Computed elastic constant C33, mean nearest-neighbour distance and Young's modulus across crystals that contain hydrogen

Calculations with PBEsol in VASP 6.6.1 give the elastic constant C33, mean nearest-neighbour distance and Young's modulus shown here. The set holds 14 crystals that contain hydrogen.

| crystal | structure | C33 (GPa) | mean nearest-neighbour distance (Å) | Young's modulus (GPa) |
|---|---|---|---|---|
| BaHI | P4/nmm | 36 | 2.9356 | 43.24 |
| Li2HCl | R-3m | 65 | 2.2890 | 54.07 |
| K3CdH5 | I4/mcm | 35 | 2.2269 | 29.49 |
| K2MgH4 | I4/mmm | 44 | 2.2191 | 44.40 |
| BaGaSnH | P3m1 | 49 | 2.2018 | 77.60 |
| SrSbH | R3m | 44 | 2.1392 | 39.03 |
| MgAlHC | P4/mmm | 273 | 2.1368 | 202.80 |
| KHBr2 | I4/mcm | 17 | 2.1302 | 18.19 |
| SrIn2H2 | P-3m1 | 47 | 2.0655 | 70.57 |
| SrCdSnH2 | P3m1 | 47 | 2.0434 | 68.01 |
| SrCaLi2H6 | P4/mmm | 126 | 1.9693 | 115.86 |
| CaGeBH | P3m1 | 112 | 1.7285 | 159.14 |
| Li2NiH4 | I4/mmm | 77 | 1.6821 | 42.93 |
| BeH2 | rutile | 256 | 1.5663 | 161.54 |

Of all the crystals here, MgAlHC has the highest Young's modulus. Its value is 202.80 GPa. The lowest Young's modulus is that of KHBr2, 18.19 GPa. Young's modulus and elastic constant C33 tend to move together. Where the Young's modulus is higher, the elastic constant C33 is mostly higher.

Take SrIn2H2 and Li2NiH4. SrIn2H2 has the higher Young's modulus, 70.57 GPa against 42.93 GPa. But its elastic constant C33 is lower, 47 GPa against 77 GPa. Group the crystals by whether they contain potassium. There are 3 that do, with a mean Young's modulus of 30.69 GPa. The others have a mean of 94.07 GPa. A similar Young's modulus does not mean a similar elastic constant C33. CaGeBH and BeH2 show this: 159.14 GPa and 161.54 GPa, but 112 GPa and 256 GPa. Keep in mind one limit. These calculations cannot tell whether every crystal here can be made. Some of them exist only on paper.